Table of elastic constant C44, elastic constant C12 and volume per atom for crystals that contain hafnium

I calculated the elastic constant C44, elastic constant C12 and volume per atom of 14 crystals that contain hafnium with PET-MAD-S 1.6+D3(BJ), using UPET, and put the results in the table below.

| crystal | structure | C44 (GPa) | C12 (GPa) | volume per atom (Å³) |
|---|---|---|---|---|
| HfO2 | Pa-3 | 101 | 174.0 | 11.365 |
| HfSiC2 | P6_3mc | 58 | 99.2 | 12.982 |
| Hf3Si3N8 | P-6 | 40 | 131.2 | 13.273 |
| HfPtSi | half-Heusler | 81 | 140.7 | 18.372 |
| SrLi2HfGe2 | P-62m | 59 | 27.1 | 19.803 |
| ZrHfTi2S8 | P3m1 | 11 | 27.1 | 20.806 |
| ZrHfTiS6 | R3 | 10 | 27.8 | 21.295 |
| HfSiO4 | F-43m | 27 | 100.9 | 22.825 |
| CaHfS3 | R32 | 40 | 59.5 | 23.074 |
| Hf3Se2S4 | P-3m1 | 8 | 25.9 | 23.285 |
| HfSn4Se2S8 | P3m1 | 9 | 39.1 | 23.453 |
| Hf2Se3S | P3m1 | 8 | 24.7 | 24.340 |
| ZrHfSe4 | P-3m1 | 8 | 20.6 | 25.244 |
| HfPI | P3m1 | 11 | 17.1 | 27.048 |

I find almost equal elastic constant C44 values for HfSiC2 and SrLi2HfGe2, 58 GPa and 59 GPa, but a clear gap in the volume per atom, 12.982 Å³ against 19.803 Å³. I see a tendency for a higher elastic constant C44 to come with a smaller volume per atom, with a few entries that don't follow it. I'd point to HfPI and Hf3Se2S4 as one exception. The elastic constant C44 is 11 GPa for HfPI and 8 GPa for Hf3Se2S4, while the volume per atom is 27.048 Å³ for HfPI and 23.285 Å³ for Hf3Se2S4, so the volume per atom of HfPI is larger despite its higher elastic constant C44. The mean elastic constant C44 is 8 GPa among the 4 crystals that contain selenium, against 44 GPa among those that don't. As a caveat, this kind of calculation can't tell which of these crystals can be made, and a few exist only on paper.